## Data memo: net spin moment per atom and degree of spin polarisation near the Fermi level of crystals of three elements

This table collects net spin moment per atom and degree of spin polarisation near the Fermi level for 9 crystals of three elements, all obtained from r2SCAN calculations in VASP 6.6.1. The crystal structures were relaxed beforehand with a different method, PBEsol.

| crystal | net moment per atom (μB) | degree of spin polarisation (%) |
|---|---|---|
| CeGa2Ni2 (I4/mmm) | 0.212 | 11 |
| Co6WMo (P-6m2) | 0.373 | 18 |
| CoCu6Pt (P4/mmm) | 0.213 | 25 |
| Hf2Ti2N3 (R3m) | 0.114 | 27 |
| CoCu5Pt (Cm) | 0.269 | 29 |
| HfMnSi2 (Pmn2_1) | 0.465 | 40 |
| YFeS3 (cubic perovskite) | 0.608 | 66 |
| KCrCl3 (cubic perovskite) | 0.800 | 100 |
| TiFeO3 (R-3) | 0.800 | 100 |

As a rule, the net spin moment per atom is larger for the crystals whose degree of spin polarisation near the Fermi level is higher. The tendency does not hold for Hf2Ti2N3 and Co6WMo. Although Hf2Ti2N3 has the higher degree of spin polarisation near the Fermi level, 27 % against 18 %, its net spin moment per atom of 0.114 μB is smaller than the 0.373 μB of Co6WMo.